**Crystals that contain silver: densities of states near the Fermi level**

What follows is a table of densities of states near the Fermi level for 10 crystals that contain silver, computed with revTPSS in VASP. Before these runs, all structures were relaxed with PBEsol. Mean atomic masses are taken from the formulas rather than calculated.

| crystal | mean atomic mass (u) | DOS within 0.2 eV of the Fermi level (states/eV per atom) |
|---|---|---|
| Li4ZnGaAg2 (R3m) | 47.3 | 0.3 |
| AgAu4Sb (P-6m2) | 169.6 | 0.3 |
| Nb2CuAg (P4mm) | 89.3 | 0.9 |
| Li2AgSn2 (I4_1/amd) | 71.8 | 0.2 |
| LuInAg2 (Heusler) | 126.4 | 0.3 |
| Ag2PtH2 (Immm) | 82.6 | 0.1 |
| Al2Cu5Ag (R-3m) | 59.9 | 0.3 |
| NiAg4PdSn2 (Pm) | 104.3 | 0.4 |
| Ti2CuAg (P4mm) | 66.8 | 0.6 |
| InAgAu2 (Pmm2) | 154.2 | 0.3 |

The highest density of states near the Fermi level in the table belongs to Nb2CuAg at 0.9 states/eV per atom, and the lowest to Ag2PtH2 at 0.1 states/eV per atom. There's no obvious connection between mean atomic mass and density of states near the Fermi level in these numbers. For the 3 entries that contain copper, the mean density of states near the Fermi level comes to 0.6 states/eV per atom. The remaining crystals average 0.3 states/eV per atom.